Point defects in crystals that contain aluminium and their computed defect formation energy, maximum shift of a host atom and outward shift of the neighbours

I calculated the defect formation energy, maximum shift of a host atom and outward shift of the neighbours of 14 point defects in crystals that contain aluminium with r2SCAN, using VASP 6.6.1, and put the results in the table below.

| crystal | crystal structure | defect | defect formation energy (eV) | max. shift of a host atom (Å) | mean outward shift of neighbours (Å) |
|---|---|---|---|---|---|
| MnAl2O4 | spinel | Al-on-Mn antisite, cell of 28 atoms | 0.49 | 0.18 | -0.174 |
| Al3GaSb3As | R3m | As vacancy, cell of 31 atoms | 3.94 | 0.88 | -0.165 |
| Al4Sb2AsP | Pm | P vacancy, cell of 31 atoms | 4.11 | 0.98 | -0.086 |
| Y3Sc2AlN6 | P3m1 | Sc-on-Y antisite (site 2 of 3), cell of 36 atoms | -0.44 | 0.07 | -0.068 |
| NbAlPb2O6 | Pmm2 | Nb-on-Pb antisite, cell of 30 atoms | 0.48 | 0.43 | -0.034 |
| GaAlP2 | P3m1 | Al vacancy, cell of 35 atoms | 5.39 | 0.08 | -0.030 |
| Al3SbAsP | P3m1 | Al vacancy (next to 3 P and 1 Sb), cell of 23 atoms | 3.88 | 0.40 | 0.014 |
| SrAlSi | P-6m2 | Al-on-Si antisite, cell of 24 atoms | 0.58 | 0.03 | 0.025 |
| Al4CuPt | I422 | Al-on-Pt antisite, cell of 24 atoms | 2.56 | 0.11 | 0.027 |
| AlIn2N3 | P3m1 | N vacancy (site 6 of 6), cell of 35 atoms | 3.94 | 0.39 | 0.068 |
| LaAl2Ru2B | P4/mmm | B vacancy, cell of 23 atoms | 1.93 | 0.13 | 0.087 |
| ScAl2InN4 | P3m1 | In vacancy, cell of 31 atoms | 5.81 | 0.17 | 0.087 |
| AlIn3N4 | Pm | In-on-Al antisite, cell of 32 atoms | 2.70 | 0.23 | 0.221 |
| AlB4Sb4N | R3m | Al-on-B antisite (site 3 of 4), cell of 30 atoms | 1.16 | 0.25 | 0.232 |

In this set, the outward shift of the neighbours and the maximum shift of a host atom don't seem to be connected in any obvious way. I get a mean outward shift of the neighbours of 0.108 Å for the 5 crystals that contain nitrogen and -0.037 Å for all others.

These are neutral defects. Their energies are for atoms exchanged with the pure elements.